# Computed gap between filled and empty levels and maximum atomic spin moment for point defects in crystals that contain niobium

Listed below are 11 point defects in crystals that contain niobium with their gap between filled and empty levels and maximum atomic spin moment, each worked out in SIESTA with PBE. All calculations start from crystal structures relaxed with PBEsol.

```json
[
  {"crystal": "Ba4Nb2O9", "crystal structure": "P6_3/m", "defect": "K-doped, cell of 30 atoms", "gap between filled and empty levels (eV)": 0.000, "max. spin moment of an atom (μB)": 0.12},
  {"crystal": "LiNbO3", "crystal structure": "R-3", "defect": "F-doped, cell of 40 atoms", "gap between filled and empty levels (eV)": 0.305, "max. spin moment of an atom (μB)": 0.36},
  {"crystal": "YNbO4", "crystal structure": "P2/c", "defect": "Y interstitial, cell of 25 atoms", "gap between filled and empty levels (eV)": 0.102, "max. spin moment of an atom (μB)": 0.35},
  {"crystal": "Lu2TaNbO8", "crystal structure": "P2", "defect": "Nb-on-Lu antisite (site 2 of 2), cell of 24 atoms", "gap between filled and empty levels (eV)": 0.000, "max. spin moment of an atom (μB)": 1.10},
  {"crystal": "NaNbO3", "crystal structure": "R-3", "defect": "Nb vacancy, cell of 39 atoms", "gap between filled and empty levels (eV)": 0.075, "max. spin moment of an atom (μB)": 0.96},
  {"crystal": "Li2NbSbO6", "crystal structure": "R3", "defect": "Nb vacancy, cell of 39 atoms", "gap between filled and empty levels (eV)": 0.195, "max. spin moment of an atom (μB)": 0.65},
  {"crystal": "K3Ta2NbO9", "crystal structure": "P4/mmm", "defect": "F interstitial, cell of 31 atoms", "gap between filled and empty levels (eV)": 1.227, "max. spin moment of an atom (μB)": 0.52},
  {"crystal": "NbCu3S4", "crystal structure": "P-43m", "defect": "Cu-on-Nb antisite, cell of 32 atoms", "gap between filled and empty levels (eV)": 0.000, "max. spin moment of an atom (μB)": 0.26},
  {"crystal": "NaLaScNbO6", "crystal structure": "C2/m", "defect": "Ba-doped, cell of 40 atoms", "gap between filled and empty levels (eV)": 0.000, "max. spin moment of an atom (μB)": 0.17},
  {"crystal": "Nb2O5", "crystal structure": "–", "defect": "Nb vacancy (5-fold site), sheet, cell of 27 atoms", "gap between filled and empty levels (eV)": 0.047, "max. spin moment of an atom (μB)": 0.71},
  {"crystal": "Li2NbAsO6", "crystal structure": "R3", "defect": "Mo-doped, cell of 40 atoms", "gap between filled and empty levels (eV)": 0.289, "max. spin moment of an atom (μB)": 0.60}
]
```

The gap between filled and empty levels does not follow the maximum atomic spin moment in any obvious way across this set of crystals.